### Films with (110) faces and their density of states near the Fermi level, surface energy and work function

Below are 8 films with (110) faces. Their density of states near the Fermi level, surface energy and work function were calculated with LDA. The program was Quantum ESPRESSO.

| crystal | crystal structure | film | DOS within 0.2 eV of the Fermi level (states/eV per atom) | surface energy (J/m²) | work function (eV) |
|---|---|---|---|---|---|
| Hf2Cu(110) | I4/mmm | 6.6 Å | 1.3 | 2.225 | 4.186 |
| TiMo(110) | C2/m | 9.8 Å | 1.2 | 2.767 | 3.994 |
| TiNbGa2(110) | Pmmm | 11.4 Å | 0.9 | 1.890 | 4.785 |
| NiPtSi2(110) | P4mm | 4.6 Å | 0.2 | 1.069 | 5.199 |
| TiAu4(110) | I4/m | 13.6 Å | 0.5 | 1.678 | 5.416 |
| CoOsSb4(110) | P2/m | 5.6 Å | 0.4 | 0.699 | 4.438 |
| Ru(110) | fcc | 13.2 Å | 1.1 | 3.455 | 4.717 |
| WMoSi4(110) | P4/mmm | 4.5 Å | 0.7 | 2.515 | 4.663 |

As a rule, a higher surface energy goes with a higher density of states near the Fermi level in this table. An exception is Ru(110). Its surface energy of 3.455 J/m² is higher than the 2.225 J/m² of Hf2Cu(110). Its density of states near the Fermi level of 1.1 states/eV per atom is lower than the 1.3 states/eV per atom of Hf2Cu(110). Ru(110) has the highest surface energy, with 3.455 J/m². CoOsSb4(110) has the lowest, with 0.699 J/m².